9 crystals that contain selenium, formation energy, elastic constant C12 and Young's modulus. All values calculated with PBE+D3(BJ) in VASP.

| crystal | structure | formation energy (eV/atom) | C12 (GPa) | Young's modulus (GPa) |
|---|---|---|---|---|
| HfSn3Se6S2 | P3m1 | -0.6624 | 28 | 53.9 |
| GaSe | P6_3mc | -0.5569 | 25 | 48.9 |
| PtSeS | P-3m1 | -0.4011 | 64 | 113.2 |
| Mg3Te2Se | P3m1 | -0.9231 | 32 | 34.0 |
| Zr2HfSeS5 | P3m1 | -1.6176 | 27 | 67.5 |
| Hf3SeS5 | R3 | -1.6362 | 26 | 67.8 |
| ScInSe3 | P3m1 | -1.0814 | 29 | 44.0 |
| Mo2SeS3 | P3m1 | -0.9190 | 51 | 108.2 |
| AsPTe2Se | R3m | 0.0105 | 24 | 75.1 |

In this table, Young's modulus does not follow elastic constant C12 in any clear way. Elastic constant C12: maximum 64 GPa (PtSeS), minimum 24 GPa (AsPTe2Se).